Using SIESTA with PW91, we obtained the formation energy and mean nearest-neighbour distance of 9 crystals that contain molybdenum, listed in the table below.

```
crystal  structure  formation energy (eV/atom)  mean nearest-neighbour distance (Å)
AgMo          Pmma                        0.49                               2.6876
W3Mo           P-1                        0.00                               2.7537
AlCoMo2      F-43m                       -0.04                               2.6421
NbRu6Mo     P4/mmm                       -0.08                               2.7220
Ni3Mo         Pmmn                       -0.11                               2.5179
NbNi6Mo       Pmm2                       -0.22                               2.5128
TiAl4Mo       Amm2                       -0.31                               2.6888
TiMoN2         P-6                       -1.26                               2.0271
WMoO5         I4mm                       -1.99                               1.8763
```

The mean nearest-neighbour distance spans from 1.8763 Å for WMoO5 to 2.7537 Å for W3Mo. As the formation energy grows, the mean nearest-neighbour distance tends to grow with it, though not in every case. Compare AgMo and NbRu6Mo: the formation energy is 0.49 eV/atom for AgMo and -0.08 eV/atom for NbRu6Mo, while the mean nearest-neighbour distance is 2.6876 Å and 2.7220 Å. Against the tendency, the mean nearest-neighbour distance of AgMo is smaller.